**Computed density and volume per atom for a set of crystals of space group Pmn2_1**

Calculated values of density and volume per atom are reported here for 15 crystals of space group Pmn2_1. They were obtained with SevenNet at the SevenNet-0 level. We note that the mean atomic mass follows from the composition and was not computed.

| crystal | density (g/cm³) | mean atomic mass (u) | volume per atom (Å³) |
|---|---|---|---|
| TiSiO4 | 4.2 | 23 | 9.32 |
| CdSnP2 | 4.6 | 73 | 26.61 |
| LiAgF2 | 4.6 | 38 | 13.67 |
| MgZn3O4 | 4.8 | 36 | 12.36 |
| GaInSbP | 5.1 | 84 | 27.54 |
| TiNiSiGe | 6.1 | 52 | 14.15 |
| ZrNiGe2 | 7.4 | 74 | 16.56 |
| Mo2AsP | 7.8 | 74 | 15.87 |
| HfSnO4 | 7.9 | 60 | 12.66 |
| Ru2AsP | 8.7 | 77 | 14.62 |
| PdPtSi2 | 9.7 | 89 | 15.24 |
| PdPtSiGe | 10.4 | 101 | 16.04 |
| NiPtGe2 | 10.8 | 100 | 15.33 |
| GaPt2Sb | 13.1 | 145 | 18.41 |
| PtIrGe2 | 13.5 | 133 | 16.33 |

Across the table, the density is highest for PtIrGe2 (13.5 g/cm³) and lowest for TiSiO4 (4.2 g/cm³). There is a broad tendency for the density to increase with the mean atomic mass: entries with a higher mean atomic mass mostly show a higher density. The trend does not hold for GaInSbP and HfSnO4. The mean atomic mass is higher for GaInSbP (84 u) than for HfSnO4 (60 u), but the density of GaInSbP, 5.1 g/cm³, is lower than the 7.9 g/cm³ of HfSnO4. The volume per atom is 27.54 Å³ for GaInSbP and 12.66 Å³ for HfSnO4. This difference outweighs the heavier atoms of GaInSbP, which is why GaInSbP is the less dense crystal, density being the ratio of mean atomic mass to volume per atom. The 5 crystals that contain platinum have a mean density of 11.5 g/cm³, compared with 6.1 g/cm³ for the remainder.